# A table of gap between filled and empty levels and substitution energy for germanium-doped crystals that contain carbon

The table below lists the gap between filled and empty levels and substitution energy of 9 germanium-doped crystals that contain carbon, all calculated with PBEsol in Quantum ESPRESSO.

| crystal | crystal structure | defect | gap between filled and empty levels (eV) | substitution energy (eV) |
|---|---|---|---|---|
| C | diamond | Ge-doped, cell of 54 atoms | 3.55 | 6.762 |
| Y2C3N6 | C2/m | Ge-doped, cell of 33 atoms | 0.52 | 5.745 |
| LiHC2O2 | P-1 | Ge-doped, cell of 36 atoms | 1.73 | 2.231 |
| Al4C3 | R-3m | Ge-doped, cell of 28 atoms | 0.00 | 2.143 |
| SiC | P6_3mc | Ge-doped, cell of 32 atoms | 2.08 | 1.344 |
| Si4SnC5 | P3m1 | Ge-doped, cell of 30 atoms | 0.81 | 1.128 |
| SiPbC2 | P3m1 | Ge-doped, cell of 48 atoms | 0.00 | 0.823 |
| Ag2CO3 | P2_1/m | Ge-doped, cell of 36 atoms | 0.23 | 0.267 |
| CO2 | P3_121 | Ge-doped, cell of 27 atoms | 5.26 | -1.952 |

The gap between filled and empty levels does not follow the substitution energy in any evident way here.

All defects are taken as neutral, with energies referred to atoms exchanged with the pure elements.